Each row of the table is one of 9 crystals that contain calcium, and the columns give the refractive index and maximum zone-centre phonon frequency without LO shift. These values were obtained by calculation with PBEsol in Quantum ESPRESSO 7.5.

```
crystal            long-wavelength refractive index  max. phonon at Γ, no LO shift (cm⁻¹)
Ca3WO6 (R-3)                                  2.008                                800.43
Ca3AsCl3 (Pm-3m)                              2.171                                243.23
CaBr2 (Pnnm)                                  1.824                                211.61
CaMgAsI (Pmm2)                                2.348                                334.59
Na3CaYSe4 (P-43m)                             2.094                                260.49
Ca3CdO4 (Cmmm)                                2.071                                467.94
CaZnSe2 (P3m1)                                2.424                                234.65
Ca3P2 (P-3m1)                                 2.802                                274.89
CaZn2SeS2 (P3m1)                              2.396                                350.83
```

For maximum zone-centre phonon frequency without LO shift, the table runs from 211.61 cm⁻¹ for CaBr2 up to 800.43 cm⁻¹ for Ca3WO6. Knowing the refractive index of a crystal in this table tells you little about its maximum zone-centre phonon frequency without LO shift. These calculations do not settle whether all of the crystals can be made. Some of them have so far only been studied on paper.